Listed below are formation energy and density of 16 crystals of space group C222. Every value was calculated with SevenNet-l3i5 using SevenNet.

| crystal | formation energy (eV/atom) | density (g/cm³) |
|---|---|---|
| ZrHf2TiO8 | -3.359 | 6.29 |
| Zr2HfTiO8 | -3.300 | 5.34 |
| LaScTa2O8 | -3.153 | 6.12 |
| ZrTi3O8 | -3.101 | 4.01 |
| Y2TaNbO8 | -3.089 | 5.29 |
| HfSi2O6 | -2.962 | 3.54 |
| ZrSi2O6 | -2.896 | 2.55 |
| TiSi2O6 | -2.856 | 2.30 |
| ZrHfSi2O8 | -2.818 | 5.37 |
| Hf2GeO6 | -2.735 | 4.36 |
| Ti3NbSi8 | -0.576 | 4.45 |
| Ti3VSi8 | -0.553 | 4.20 |
| TiTa2Si4Ge2 | -0.427 | 8.11 |
| Cr2MoSi6 | -0.395 | 5.43 |
| In3Sb2As | -0.152 | 5.37 |
| Si4Ge6SnPb | 0.085 | 4.89 |

Looking at the density alone, the range runs from 2.30 g/cm³ for TiSi2O6 to 8.11 g/cm³ for TiTa2Si4Ge2. No clear link between the formation energy and the density can be seen here. With a formation energy of -2.856 eV/atom and -2.818 eV/atom, TiSi2O6 and ZrHfSi2O8 are close, but their density differs clearly, 2.30 g/cm³ against 5.37 g/cm³.